The following table holds band gap, ionisation energy and electron affinity of 13 films that contain tellurium, as computed with PBE0@PBE in GPAW 26.7.0. Before these calculations, another method, PBE, relaxes the crystal structures.

```json
[
  {"crystal": "SrCaTeS(11-20)", "crystal structure": "R3m", "film": "6.6 Å", "band gap (eV)": 2.829, "ionisation energy (eV)": 4.95, "electron affinity (eV)": 2.1},
  {"crystal": "CdGe2Te3(11-20)", "crystal structure": "–", "film": "13 Å, Cd at the surface", "band gap (eV)": 1.489, "ionisation energy (eV)": 5.30, "electron affinity (eV)": 3.8},
  {"crystal": "HfGeTe4(110)", "crystal structure": "Cmc2_1", "film": "7.7 Å", "band gap (eV)": 1.627, "ionisation energy (eV)": 5.46, "electron affinity (eV)": 3.8},
  {"crystal": "Na2Te(010)", "crystal structure": "Pnma", "film": "7.2 Å", "band gap (eV)": 3.033, "ionisation energy (eV)": 5.48, "electron affinity (eV)": 2.5},
  {"crystal": "Pb6Te2SeS3(110)", "crystal structure": "P2/m", "film": "7.6 Å", "band gap (eV)": 1.901, "ionisation energy (eV)": 5.65, "electron affinity (eV)": 3.8},
  {"crystal": "RuTe2(001)", "crystal structure": "Pa-3", "film": "6.5 Å", "band gap (eV)": 1.622, "ionisation energy (eV)": 5.70, "electron affinity (eV)": 4.1},
  {"crystal": "Zn3TeSe2(10-10)", "crystal structure": "–", "film": "10 Å, Te at the surface", "band gap (eV)": 2.647, "ionisation energy (eV)": 5.86, "electron affinity (eV)": 3.2},
  {"crystal": "CdTe(110)", "crystal structure": "zinc blende", "film": "14.0 Å", "band gap (eV)": 2.469, "ionisation energy (eV)": 6.11, "electron affinity (eV)": 3.6},
  {"crystal": "ZnCd3Te2Se2(11-20)", "crystal structure": "P3m1", "film": "11.1 Å", "band gap (eV)": 2.584, "ionisation energy (eV)": 6.23, "electron affinity (eV)": 3.6},
  {"crystal": "Cd3Te2S(10-10)", "crystal structure": "–", "film": "12 Å, S at the surface", "band gap (eV)": 2.313, "ionisation energy (eV)": 6.39, "electron affinity (eV)": 4.1},
  {"crystal": "MgZnCd2Te4(010)", "crystal structure": "Cm", "film": "4.6 Å", "band gap (eV)": 3.624, "ionisation energy (eV)": 6.41, "electron affinity (eV)": 2.8},
  {"crystal": "MgTe(10-10)", "crystal structure": "P6_3mc", "film": "8.0 Å", "band gap (eV)": 3.445, "ionisation energy (eV)": 6.51, "electron affinity (eV)": 3.1},
  {"crystal": "Mg3TeSeS(11-20)", "crystal structure": "P3m1", "film": "8.6 Å", "band gap (eV)": 3.771, "ionisation energy (eV)": 6.61, "electron affinity (eV)": 2.8}
]
```

The table shows the electron affinity mostly running against the band gap: larger band gap, smaller electron affinity. Cd3Te2S(10-10) and CdGe2Te3(11-20) do not fit the tendency. With the larger band gap (2.313 eV against 1.489 eV), Cd3Te2S(10-10) still has the larger electron affinity (4.1 eV against 3.8 eV). One more counterexample comes from MgZnCd2Te4(010) and SrCaTeS(11-20). For band gap, we get 3.624 eV for MgZnCd2Te4(010) and 2.829 eV for SrCaTeS(11-20). For electron affinity, we get 2.8 eV for MgZnCd2Te4(010) and 2.1 eV for SrCaTeS(11-20). So MgZnCd2Te4(010) has the larger band gap but the larger electron affinity. For the band gap, Mg3TeSeS(11-20) leads the table with 3.771 eV, and CdGe2Te3(11-20) comes last with 1.489 eV. Mean band gap: 3.613 eV for the 3 crystals that contain magnesium, 2.251 eV for all others.